Calculated volume per atom and density of crystals of space group Cm that contain arsenic

We calculated the volume per atom and density for 10 crystals of space group Cm that contain arsenic with SevenNet-0 in SevenNet 0.13.0, and the results are listed below.

```
crystal       volume per atom (Å³)  density (g/cm³)
Al2B2SbAsP2                 18.179            3.816
Al2AsP                      22.093            3.004
Ga4As3P                     22.946            4.836
Al5InAs6                    24.499            3.950
AlGa2InAs4                  25.157            4.793
GaIn3AsP3                   25.587            4.721
AlGa3Sb2As2                 26.614            4.910
Ga4Sb3As                    28.364            5.262
Al3In3Sb4As2                30.579            4.807
Al2InBi2As                  31.462            5.820
```

The density runs from 3.004 g/cm³ for Al2AsP up to 5.820 g/cm³ for Al2InBi2As. Crystals with a higher density mostly have a larger volume per atom as well. The trend is not followed by Ga4As3P and GaIn3AsP3. The density of Ga4As3P is higher (4.836 g/cm³, against 4.721 g/cm³ for GaIn3AsP3), while the volume per atom of Ga4As3P, at 22.946 Å³, is smaller than the 25.587 Å³ of GaIn3AsP3. Here is the formula we use. Take the mean atomic mass in u, divide it by the volume per atom in Å³, and multiply by 1.6605 to get g/cm³.